Table of crystals that contain manganese with Fermi velocity, degree of spin polarisation near the Fermi level and maximum atomic spin moment

The following table holds Fermi velocity, degree of spin polarisation near the Fermi level and maximum atomic spin moment of 9 crystals that contain manganese, as computed with LDA in SIESTA.

| crystal | mean Fermi velocity (×10⁵ m/s) | degree of spin polarisation (%) | max. spin moment of an atom (μB) |
|---|---|---|---|
| RbMnTe2 (I-4m2) | 3.8 | 95.1 | 3.9 |
| MnZn (CsCl type) | 2.8 | 61.0 | 2.7 |
| MnAl2 (P4/mmm) | 3.1 | 32.2 | 0.4 |
| MnNi2Sn (Heusler) | 4.2 | 29.0 | 3.2 |
| MnNi2Sb (Heusler) | 4.6 | 7.7 | 3.3 |
| MnSi (P6_3/mmc) | 2.3 | 7.5 | 1.2 |
| MnSn2 (P4/mmm) | 4.5 | 6.1 | 2.8 |
| MnCoNi2 (P2/m) | 2.1 | 6.0 | 1.3 |
| MnCoNi2 (Pmmm) | 1.8 | 4.7 | 1.6 |

The Fermi velocity is highest for MnNi2Sb (4.6 ×10⁵ m/s) and lowest for MnCoNi2 (Pmmm) (1.8 ×10⁵ m/s). The maximum atomic spin moment and the Fermi velocity tend to rise together here: a larger maximum atomic spin moment usually comes with a higher Fermi velocity. Compare MnCoNi2 (Pmmm) with MnAl2: the maximum atomic spin moment of MnCoNi2 (Pmmm) is larger (1.6 μB against 0.4 μB), and still its Fermi velocity is lower, at 1.8 ×10⁵ m/s against 3.1 ×10⁵ m/s. One more counterexample comes from RbMnTe2 and MnSn2. For maximum atomic spin moment, we get 3.9 μB for RbMnTe2 and 2.8 μB for MnSn2. For Fermi velocity, we get 3.8 ×10⁵ m/s for RbMnTe2 and 4.5 ×10⁵ m/s for MnSn2. So RbMnTe2 has the larger maximum atomic spin moment but the lower Fermi velocity.